**Notes on crystals of space group Pm-3m: volume per atom, density and transverse speed of sound**

Below are 19 crystals of space group Pm-3m. For each, the volume per atom, density and transverse speed of sound were calculated with r2SCAN, using VASP 6.6.1.

```
crystal   volume per atom (Å³)  density (g/cm³)  transverse speed of sound (km/s)
MgCd3O4                   12.5             7.08                             2.965
Sc3SnC                    18.6             4.74                             4.289
TaO                       12.5            13.11                             3.677
Sr3SbN                    28.0             4.72                             2.965
Ti3GaN4                    9.6             5.81                             5.009
Sn3PbSe4                  27.8             6.57                             2.148
HgPb3Te4                  33.4             8.29                             1.582
Mg3CdO4                   10.6             4.89                             4.444
Ti3AlN4                    9.3             5.06                             6.305
SrB6                      10.5             3.44                             5.896
Sc3AlSi                   24.6             2.57                             4.176
Sr3BiN                    28.6             5.64                             2.671
Sc3AlC                    18.3             3.15                             5.344
KB6                       10.7             2.31                             6.971
Y3ScP4                    22.0             4.11                             3.966
Sc3InN                    17.8             4.92                             4.231
Ca4Se3S                   25.5             3.50                             3.148
Sc3AlGe                   25.1             3.10                             3.746
Pb4Te3Se                  33.6             7.96                             1.838
```

Of all entries, KB6 has the highest transverse speed of sound (6.971 km/s). At the other end stands HgPb3Te4, with 1.582 km/s. An inverse trend is visible. Crystals with a larger volume per atom mostly show a lower transverse speed of sound. Compare Sc3AlSi and MgCd3O4. The volume per atom of Sc3AlSi is larger, at 24.6 Å³ against 12.5 Å³. Yet its transverse speed of sound is higher: 4.176 km/s against 2.965 km/s. The mean transverse speed of sound is 1.856 km/s among the 3 crystals that contain lead. It is 4.363 km/s among all other entries.